Band gaps of crystals with the antifluorite structure

The band gaps were calculated for 11 crystals with the antifluorite structure. The method is HSE06. The program is VASP 6.6.1. The crystal structures were relaxed beforehand with a different method, PBEsol. The calculations do not give the mean atomic mass. The formula does.

\begin{tabular}{lrr}
\hline
crystal & mean atomic mass (u) & band gap (eV) \\
\hline
Li2O & 10 & 6.6 \\
Mg2C & 20 & 1.4 \\
Na2O & 21 & 3.4 \\
K2O & 31 & 3.2 \\
Li2Te & 47 & 3.2 \\
Mg2Sn & 56 & 0.2 \\
Rb2O & 62 & 2.8 \\
K2Pt & 91 & 2.3 \\
Ca2Pb & 96 & 1.0 \\
Ba2Si & 101 & 0.3 \\
In2Sn & 116 & 0.0 \\
\hline
\end{tabular}

The largest value of the band gap is 6.6 eV, for Li2O. The smallest is 0.0 eV, for In2Sn. Crystals with a larger band gap mostly have a lower mean atomic mass. Compare Li2Te and Mg2C. Li2Te has a larger band gap, 3.2 eV against 1.4 eV. Yet its mean atomic mass is higher, 47 u against 20 u.